### The density and lattice parameter a of crystals of space group I4/mcm that contain oxygen

The following table gives calculated density and lattice parameter a for 10 crystals of space group I4/mcm that contain oxygen. The calculations used rigid-ion Morse as implemented in LAMMPS 22 Jul 2025. The mean atomic mass is given by the composition alone and requires no calculation of the crystal.

\begin{tabular}{lrrr}
\hline
crystal & mean atomic mass (u) & density (g/cm³) & a (Å) \\
\hline
MgTiO3 & 24 & 3.77 & 5.36 \\
MgZrO3 & 33 & 4.23 & 5.63 \\
CaTiO3 & 27 & 4.00 & 5.41 \\
TiZnO3 & 32 & 5.05 & 5.39 \\
ScAlO3 & 24 & 4.03 & 5.33 \\
CaSnO3 & 41 & 5.47 & 5.59 \\
Ba3SnO5 & 68 & 6.03 & 7.34 \\
ZrZnO3 & 41 & 5.27 & 5.64 \\
MgSnO3 & 38 & 5.32 & 5.54 \\
Sr3TiO5 & 43 & 4.59 & 6.96 \\
\hline
\end{tabular}

Where the mean atomic mass is higher, the lattice parameter a is usually larger too. One departure from the trend concerns TiZnO3 and CaTiO3. The mean atomic mass is 32 u for TiZnO3 and 27 u for CaTiO3, while the lattice parameter a is 5.39 Å and 5.41 Å respectively, so the lattice parameter a of TiZnO3 is smaller. Of all entries, the largest lattice parameter a belongs to Ba3SnO5 (7.34 Å) and the smallest lattice parameter a to ScAlO3 (5.33 Å).